### Calculated outward shift of the neighbours and defect formation energy of point defects in crystals that contain scandium

Listed below are 11 point defects in crystals that contain scandium with their outward shift of the neighbours and defect formation energy. All values were computed with r2SCAN using VASP 6.6.1.

```
crystal     crystal structure                                             defect  mean outward shift of neighbours (Å)  defect formation energy (eV)
ScAlIn2O6                  R3  Al-on-In antisite (site 2 of 2), cell of 40 atoms                                -0.176                        -3.139
ScAl2             cubic Laves                       Al vacancy, cell of 23 atoms                                -0.086                         1.281
Sc2AlInN4                P2/m                Sc-on-In antisite, cell of 32 atoms                                -0.041                        -4.691
MgSc7                   P-6m2         Sc vacancy (site 2 of 3), cell of 23 atoms                                 0.014                         1.769
ScAl2InO6                  R3                In-on-Sc antisite, cell of 40 atoms                                 0.037                         5.048
Sc2SO2               P6_3/mmc                        O vacancy, cell of 29 atoms                                 0.051                         6.294
Sc3Al2InN6                 C2  Sc-on-Al antisite (site 2 of 2), cell of 36 atoms                                 0.082                        -1.611
Sc2AlN3                  Cmcm         Sc vacancy (site 1 of 2), cell of 23 atoms                                 0.087                         9.925
Sc5InN6                 P-3m1         Sc vacancy (site 1 of 3), cell of 35 atoms                                 0.157                        10.231
YSc3B8                 P6/mmm          B vacancy (site 2 of 2), cell of 23 atoms                                 0.245                         2.844
ScAl3Ga4N8                 Pm         Al vacancy (site 3 of 3), cell of 31 atoms                                 0.261                         8.804
```

The defect formation energy ranges from -4.691 eV for the Sc-on-In antisite in Sc2AlInN4 to 10.231 eV for the Sc vacancy in Sc5InN6. Crystals with a higher defect formation energy tend to have a larger outward shift of the neighbours. An exception is the Sc vacancy in MgSc7: its defect formation energy is higher than that of the Sc-on-Al antisite in Sc3Al2InN6 (1.769 eV against -1.611 eV), yet its outward shift of the neighbours is smaller (0.014 Å against 0.082 Å). All defects are taken as neutral, and their energies are for atoms exchanged with the pure elements.